**Calculated mean nearest-neighbour distance, work function, density of states near the Fermi level and surface energy of films with (100) faces that contain silicon**

This table contains the mean nearest-neighbour distance, work function, density of states near the Fermi level and surface energy of 11 films with (100) faces that contain silicon. All values were obtained from calculations with PBEsol in GPAW.

```
crystal        crystal structure    film  mean nearest-neighbour distance (Å)  work function (eV)  DOS within 0.2 eV of the Fermi level (states/eV per atom)  surface energy (J/m²)
TiSi(100)                   Cmmm   9.0 Å                                 2.62                3.93                                                       0.77                    1.8
BaSrSi4(100)               I-4m2   9.0 Å                                 2.62                3.00                                                       0.39                    0.8
Hf3Si2(100)               P4/mbm  14.0 Å                                 2.60                3.89                                                       0.82                    2.6
TaWSi4(100)                 C2/m  12.0 Å                                 2.58                4.30                                                       0.52                    2.5
HfVSi(100)                P4/nmm   3.6 Å                                 2.53                4.03                                                       1.22                    2.7
PtSi(100)                   Pnma  11.2 Å                                 2.40                5.00                                                       0.27                    1.7
CoAuSiGe(100)             Pmn2_1   5.4 Å                                 2.33                4.60                                                       0.64                    1.4
CoNiSi(100)                 Pnma   9.8 Å                                 2.28                4.45                                                       0.95                    2.6
Ni2SiGe(100)              Pmn2_1   6.7 Å                                 2.28                4.74                                                       0.44                    1.9
NiSi2P3(100)                Imm2  10.5 Å                                 2.22                5.31                                                       0.44                    1.0
Si2GeC(100)               Pmn2_1   5.0 Å                                 2.00                4.86                                                       0.44                    1.4
```

The highest density of states near the Fermi level in the table belongs to HfVSi(100), at 1.22 states/eV per atom, while the lowest is that of PtSi(100), at 0.27 states/eV per atom. Crystals with a higher surface energy tend to have a higher density of states near the Fermi level as well, although the relation is not strict. Compared with NiSi2P3(100), PtSi(100) has the higher surface energy (1.7 J/m² against 1.0 J/m²) and nevertheless the lower density of states near the Fermi level (0.27 states/eV per atom against 0.44 states/eV per atom), contrary to the tendency.